Maximum shift of a host atom, density of states near the Fermi level and defect formation energy for a set of point defects in crystals that contain selenium

Listed below are the maximum shift of a host atom, density of states near the Fermi level and defect formation energy of 9 point defects in crystals that contain selenium, as calculated with rVV10 in the unnamed plane-wave code.

| crystal | crystal structure | defect | max. shift of a host atom (Å) | DOS within 0.4 eV of the Fermi level (states/eV per atom) | defect formation energy (eV) |
|---|---|---|---|---|---|
| Ta2Sn3Se10 | C2/m | Se-on-Sn antisite (site 2 of 2), cell of 30 atoms | 0.057 | 0.3 | 1.4 |
| Pt5Se8S2 | Cm | S vacancy (site 1 of 2), cell of 29 atoms | 0.094 | 0.3 | 1.8 |
| Zr3TiTe7Se | P3m1 | Ti-on-Te antisite (site 6 of 7), cell of 36 atoms | 0.142 | 0.7 | 3.5 |
| TaWSe2S2 | P3m1 | W-on-Se antisite (next to 3 W), cell of 24 atoms | 0.150 | 0.5 | 5.0 |
| Hf4TiSe10 | P-3m1 | Se vacancy (site 1 of 5), cell of 44 atoms | 0.333 | 0.3 | 3.5 |
| ZrTaSn2Se8 | P2/m | Zr interstitial, cell of 37 atoms | 0.438 | 0.3 | -2.9 |
| TaMoSe4 | Cm | Se vacancy (site 1 of 4), cell of 35 atoms | 0.442 | 0.5 | 2.7 |
| Mo4Te5Se3 | Pm | Mo vacancy (site 2 of 4), cell of 23 atoms | 0.688 | 0.3 | 2.0 |
| TaSn2Se4S2 | P3m1 | Se vacancy (site 2 of 4), cell of 35 atoms | 0.704 | 0.3 | 1.1 |

The highest defect formation energy in the table belongs to the W-on-Se antisite in TaWSe2S2, at 5.0 eV, and the lowest to the Zr interstitial in ZrTaSn2Se8, at -2.9 eV. Crystals with a higher density of states near the Fermi level mostly have a higher defect formation energy as well, though the rule does not hold for every pair. Not every pair follows this. The Ti-on-Te antisite in Zr3TiTe7Se has a higher density of states near the Fermi level than the W-on-Se antisite in TaWSe2S2, 0.7 states/eV per atom against 0.5 states/eV per atom, yet its defect formation energy is lower: 3.5 eV against 5.0 eV.